**Calculated degree of spin polarisation near the Fermi level, net spin moment per atom and density of states near the Fermi level of crystals that contain indium**

The table lists the degree of spin polarisation near the Fermi level, net spin moment per atom and density of states near the Fermi level of 9 crystals that contain indium. All values were calculated with LDA in GPAW 26.7.0. Each crystal structure was first relaxed with PBEsol. The present values were calculated afterwards.

| crystal | structure | degree of spin polarisation (%) | net moment per atom (μB) | DOS within 0.2 eV of the Fermi level (states/eV per atom) |
|---|---|---|---|---|
| InCuSn2O6 | Pmm2 | 65.05 | 0.021 | 0.2 |
| In2CoAu4Sn | Pmm2 | 60.62 | 0.218 | 0.8 |
| In2CoNi2 | P3m1 | 56.61 | 0.253 | 1.3 |
| InCoNi | P3m1 | 43.70 | 0.298 | 1.2 |
| MnInGe | P4/nmm | 32.82 | 0.624 | 0.8 |
| InCoAu | P6_3/mmc | 26.74 | 0.123 | 0.9 |
| Mn2GaInNi4 | R-3m | 25.90 | 0.980 | 0.7 |
| Ti3Mn3InAs | Amm2 | 19.49 | 0.543 | 0.9 |
| Ti3Mn3InBi | Amm2 | 3.16 | 0.448 | 0.9 |

The degree of spin polarisation near the Fermi level ranges from 3.16 % for Ti3Mn3InBi to 65.05 % for InCuSn2O6. The table shows a tendency. A higher degree of spin polarisation near the Fermi level usually comes with a smaller net spin moment per atom. In2CoNi2 and InCoAu go against this tendency. In2CoNi2 has the higher degree of spin polarisation near the Fermi level, 56.61 % against 26.74 %. Yet its net spin moment per atom is larger, 0.253 μB against 0.123 μB. The mean degree of spin polarisation near the Fermi level is 20.34 % for the 4 crystals that contain manganese. For the rest it is 50.54 %.